Surface energy, work function and band gap of films that contain arsenic

The table below lists surface energy, work function and band gap for 11 films that contain arsenic. All values were calculated with PBEsol in GPAW 26.7.0.

| crystal | crystal structure | film | surface energy (J/m²) | work function (eV) | band gap (eV) |
|---|---|---|---|---|---|
| Al6SbAsP4(010) | Cm | 6.0 Å | 1.005 | 5.1 | 0.00 |
| Cu2AsCl(11-20) | P3m1 | 8.3 Å | 0.187 | 5.4 | 0.00 |
| InBiSbAs(11-20) | R3m | 6.2 Å | 0.448 | 4.1 | 0.00 |
| NiAs2(010) | Pnnm | 11.5 Å | 1.192 | 4.9 | 0.00 |
| BiAs(100) | C2/m | 7.2 Å | 0.284 | 4.4 | 0.00 |
| Ca4SbAsO(100) | I4mm | 6.8 Å | 0.948 | 3.4 | 0.00 |
| RbFe2As2(101) | I4/mmm | 10.7 Å | 0.984 | 3.9 | 0.00 |
| LuNi4As2(001) | P4_2/mnm | 5.6 Å | 1.845 | 4.4 | 0.00 |
| CoAs2(010) | P2_1/c | 8.7 Å | 1.505 | 5.0 | 0.00 |
| AlGa4As5(100) | I-4 | 4.5 Å | 1.094 | 4.6 | 0.00 |
| NbAs2(100) | C2/m | 4.1 Å | 1.271 | 5.1 | 0.00 |

For surface energy, LuNi4As2(001) is at the top with 1.845 J/m². Cu2AsCl(11-20) is at the bottom with 0.187 J/m². There is no clear link between surface energy and work function among these crystals.